## Band gap, effective hole mass and effective electron mass of crystals of space group I4_1/amd

For 6 crystals of space group I4_1/amd, the table gives the band gap, effective hole mass and effective electron mass as obtained from LDA calculations carried out with GPAW. The geometries entering these calculations come from an earlier relaxation with PBEsol.

| crystal | band gap (eV) | hole mass (mₑ) | electron mass (mₑ) |
|---|---|---|---|
| SiO2 | 6.07 | 2.47 | 0.4 |
| LiAlO2 | 6.00 | 1.31 | 0.5 |
| NaReO4 | 3.91 | 2.78 | 3.0 |
| MgMoO4 | 3.59 | 3.62 | 1.5 |
| LiGaO2 | 3.27 | 1.35 | 0.3 |
| LiInO2 | 1.90 | 0.99 | 0.3 |

Of the crystals listed, MgMoO4 has the largest effective hole mass, 3.62 mₑ, and LiInO2 the smallest, 0.99 mₑ. As a rule, though not always, a crystal with a larger effective hole mass also has a larger effective electron mass. SiO2 and LiAlO2 go against this trend. SiO2 has the larger effective hole mass of the two (2.47 mₑ against 1.31 mₑ), yet its effective electron mass, 0.4 mₑ, is smaller than that of LiAlO2, 0.5 mₑ. The series LiAlO2 1.31 mₑ, LiGaO2 1.35 mₑ, LiInO2 0.99 mₑ replaces a single element by the next one down its group, yet the effective hole mass does not move steadily up or down. If we separate the 3 crystals that contain lithium from the others, their mean effective hole mass is 1.22 mₑ against 2.96 mₑ.